For 21 crystals of two elements, the volume per atom and density were calculated with PBE+rVV10 using VASP, and the results are collected in the table below. The column for mean atomic mass follows from each formula alone and is independent of the calculations.

| crystal | volume per atom (Å³) | density (g/cm³) | mean atomic mass (u) |
|---|---|---|---|
| AlCl (rock salt) | 27.4 | 1.9 | 31 |
| PtS2 (CdI2 type) | 19.1 | 7.5 | 86 |
| MoSe2 (P6_3/mmc) | 20.8 | 6.7 | 85 |
| HgS (zinc blende) | 26.5 | 7.3 | 116 |
| FeI2 (CdI2 type) | 31.1 | 5.5 | 103 |
| ZnS (wurtzite) | 19.9 | 4.1 | 49 |
| GaN (wurtzite) | 11.7 | 6.0 | 42 |
| GaSb (zinc blende) | 29.5 | 5.4 | 96 |
| PbSe (rock salt) | 29.4 | 8.1 | 143 |
| MgO2 (Pa-3) | 9.6 | 3.2 | 19 |
| Li2Se (antifluorite) | 17.8 | 2.9 | 31 |
| GaAs (wurtzite) | 23.4 | 5.1 | 72 |
| InAs (zinc blende) | 29.2 | 5.4 | 95 |
| GaP (wurtzite) | 20.6 | 4.1 | 50 |
| Mg3Sb2 (P-3m1) | 26.3 | 4.0 | 63 |
| BeTe (zinc blende) | 22.5 | 5.0 | 68 |
| ScF3 (ReO3 type) | 16.7 | 2.5 | 25 |
| TaSe2 (CdI2 type) | 22.2 | 8.5 | 113 |
| TaS2 (CdI2 type) | 19.6 | 6.9 | 82 |
| PbTe (rock salt) | 34.6 | 8.0 | 167 |
| CdS (wurtzite) | 25.7 | 4.7 | 72 |

There is a general tendency for the mean atomic mass to be higher where the density is higher, although the pattern is not strict. An exception is GaN compared with CdS: although the density of GaN is higher (6.0 g/cm³ against 4.7 g/cm³), its mean atomic mass is lower (42 u against 72 u).

Although its atoms are heavier, CdS is the less dense of the two because they take up more room, 25.7 Å³ per atom against 11.7 Å³ for GaN. Likewise, TaS2 has a higher density than GaSb (6.9 g/cm³ and 5.4 g/cm³ respectively), whereas its mean atomic mass, at 82 u, is lower than that of GaSb, at 96 u. The less dense crystal is GaSb, even though its atoms are heavier than those of TaS2. This is because they take up more space (29.5 Å³ per atom, compared with 19.6 Å³). Descending one group of the periodic table, as in the series GaN 6.0 g/cm³, GaP 4.1 g/cm³, GaAs 5.1 g/cm³, the density changes direction along the way.